**Maximum shift of a host atom and defect formation energy of silver vacancies**

The table below lists the maximum shift of a host atom and defect formation energy of 9 silver vacancies, calculated with MACE-MPA-0 in MACE.

| crystal | crystal structure | defect | max. shift of a host atom (Å) | defect formation energy (eV) |
|---|---|---|---|---|
| CaAg | Cmcm | Ag vacancy, cell of 23 atoms | 0.08 | 0.146 |
| Ag2O | Pn-3m | Ag vacancy, cell of 23 atoms | 0.25 | 0.000 |
| Al4Ni2AgRu | P4/mmm | Ag vacancy, cell of 31 atoms | 0.14 | 0.048 |
| KAg3Se2 | C2/m | Ag vacancy (next to 7 Ag and 3 Se), cell of 35 atoms | 0.60 | 0.174 |
| Ag2GeO3 | Pmmn | Ag vacancy, cell of 23 atoms | 0.13 | 0.814 |
| SrAg2 | Imma | Ag vacancy, cell of 23 atoms | 0.13 | 0.731 |
| Ga2Ag | P4/mmm | Ag vacancy, cell of 23 atoms | 0.17 | 0.110 |
| CoAgAs4 | P2_1/c | Ag vacancy, cell of 23 atoms | 1.17 | −0.025 |
| ScAg | CsCl type | Ag vacancy, cell of 31 atoms | 0.05 | 0.905 |

The largest maximum shift of a host atom in the table is that of the Ag vacancy in CoAgAs4, at 1.17 Å, whereas the Ag vacancy in ScAg, at 0.05 Å, has the smallest. For most of the crystals, a higher defect formation energy goes together with a smaller maximum shift of a host atom. Not all crystals follow this pattern. The defect formation energy is higher for the Ag vacancy in KAg3Se2 (0.174 eV) than for the Ag vacancy in Al4Ni2AgRu (0.048 eV), whereas the maximum shift of a host atom of the Ag vacancy in KAg3Se2 (0.60 Å) is larger than that of the Ag vacancy in Al4Ni2AgRu (0.14 Å).

Only neutral defects are treated, and their energies are referenced to the pure elements, with which atoms are exchanged.